## Point defects in crystals that contain aluminium: change in volume per atom and distance to the site's neighbours

This screening covers 17 point defects in crystals that contain aluminium. For each crystal, the change in volume per atom and distance to the site's neighbours were computed at the PET-MAD-S 1.6+D3(BJ) level using UPET 0.3.1.

\begin{tabular}{lrrrr}
\hline
crystal & crystal structure & defect & change in volume (\%) & mean distance to neighbours (Å) \\
\hline
Sc3AlN4 & R-3m & Ti-doped, cell of 32 atoms & -0.9 & 2.1304 \\
ScAlN2 & R-3m & Si-doped, cell of 28 atoms & -0.8 & 1.9851 \\
GaAlSb2 & R3m & As-doped, cell of 64 atoms & -0.7 & 2.5080 \\
Al4Ga4SbAs7 & Pm & Zn-doped, cell of 32 atoms & -0.3 & 2.4371 \\
AlGaSbAs & P3m1 & Te-doped, −2\% biaxial strain in the (0001) plane, cell of 36 atoms & 0.1 & 2.6643 \\
AlGaIn2Sb4 & Cm & Ge-doped, cell of 32 atoms & 0.3 & 2.6818 \\
GaAlN2 & P3m1 & Ge-doped, cell of 32 atoms & 0.3 & 1.8881 \\
Al2Ga5As7 & R3m & Ge-doped, cell of 42 atoms & 0.3 & 2.4539 \\
YSc4AlN6 & C2 & 4.17\% C & 0.5 & 2.2356 \\
Al4C3 & R-3m & Ge-doped, cell of 28 atoms & 0.5 & 2.0829 \\
AlSb & Cmc2\_1 & Mg-doped, +0.5\% biaxial strain in the (11-20) plane, cell of 32 atoms & 0.5 & 2.7716 \\
Al3Ga4P3N4 & Cm & 12.5\% C & 0.5 & 1.9620 \\
Al3In2As5 & Imm2 & 20\% Ge & 0.6 & 2.5857 \\
AlGaIn2As2P2 & Cm & Pb-doped, cell of 32 atoms & 0.9 & 2.6319 \\
AlIn3P4 & P-43m & Hg-doped, cell of 32 atoms & 1.2 & 2.5251 \\
AlInCdO4 & R3m & Sn-doped, cell of 28 atoms & 3.1 & 2.0188 \\
Li2AlGaO4 & C222\_1 & Ag-doped, cell of 32 atoms & 3.7 & 2.2943 \\
\hline
\end{tabular}

Distance to the site's neighbours and change in volume per atom show no clear relation in this table. Of all crystals listed, Ag-doped Li2AlGaO4 has the largest change in volume per atom (3.7 %). Ti-doped Sc3AlN4 has the smallest change in volume per atom (-0.9 %).